This table gives calculated static permittivity, electronic permittivity and mean nearest-neighbour distance for 10 crystals of space group C2 that contain oxygen. The method is PBE, and the program is VASP 6.6.1.

```
crystal    static relative permittivity  electronic relative permittivity  mean nearest-neighbour distance (Å)
ScInGe2O7                         15.03                             3.913                                 1.83
ScInSi2O7                         10.04                             3.528                                 1.73
Ti2GeO6                            7.31                             3.342                                 1.78
TiGe2O6                            6.68                             3.201                                 1.77
Si2CO6                             5.59                             2.742                                 1.49
SiGe3O8                            5.19                             2.709                                 1.71
Si2GeO6                            5.13                             2.617                                 1.64
Si3CO8                             4.83                             2.529                                 1.53
Si3GeO8                            4.39                             2.369                                 1.64
SiO2                               3.45                             2.041                                 1.63
```

Crystals with a higher electronic permittivity mostly have a larger mean nearest-neighbour distance as well. The tendency does not hold for Si2CO6 and Si3GeO8. The electronic permittivity of Si2CO6 is higher (2.742 against 2.369), but its mean nearest-neighbour distance is smaller (1.49 Å against 1.64 Å).